The mean nearest-neighbour distance, Young's modulus and formation energy of crystals that contain phosphorus

I ran PET-MAD-S 1.6 calculations in UPET 0.3.1 for 9 crystals that contain phosphorus, and the table below gives the mean nearest-neighbour distance, Young's modulus and formation energy that came out of them.

| crystal | mean nearest-neighbour distance (Å) | Young's modulus (GPa) | formation energy (eV/atom) |
|---|---|---|---|
| Th4As3P (Im-3m) | 3.1335 | 38.20 | -1.20 |
| Cd2Pb2Sb3P (C2) | 2.6863 | 42.22 | 0.02 |
| Ca6As3P (R-3m) | 2.9157 | 50.60 | -1.09 |
| Sc2PBr (P4/mmm) | 2.8944 | 53.05 | -1.06 |
| Al2In2Sb2AsP (Pmm2) | 2.5557 | 69.68 | -0.33 |
| BaSrCd4P4 (C2/m) | 2.7530 | 82.38 | -0.76 |
| Al8Sb4As3P (I-4m2) | 2.5145 | 84.75 | -0.41 |
| Pd8PI (P-4) | 2.3849 | 89.05 | -0.17 |
| Al3AsP2 (I-4m2) | 2.3922 | 112.48 | -0.69 |

Al3AsP2 comes out with the highest Young's modulus in the table (112.48 GPa), and Th4As3P with the lowest Young's modulus (38.20 GPa). The mean nearest-neighbour distance tends to move opposite to the Young's modulus, in the sense that crystals whose Young's modulus is higher mostly have a smaller mean nearest-neighbour distance. An example that does not follow the pattern is Sc2PBr, whose Young's modulus of 53.05 GPa exceeds the 42.22 GPa of Cd2Pb2Sb3P, while the mean nearest-neighbour distance of Sc2PBr (2.8944 Å) is larger than that of Cd2Pb2Sb3P (2.6863 Å). Among the crystals that contain aluminium, of which there are 3, the mean Young's modulus comes to 88.97 GPa. The other crystals have a mean of 59.25 GPa.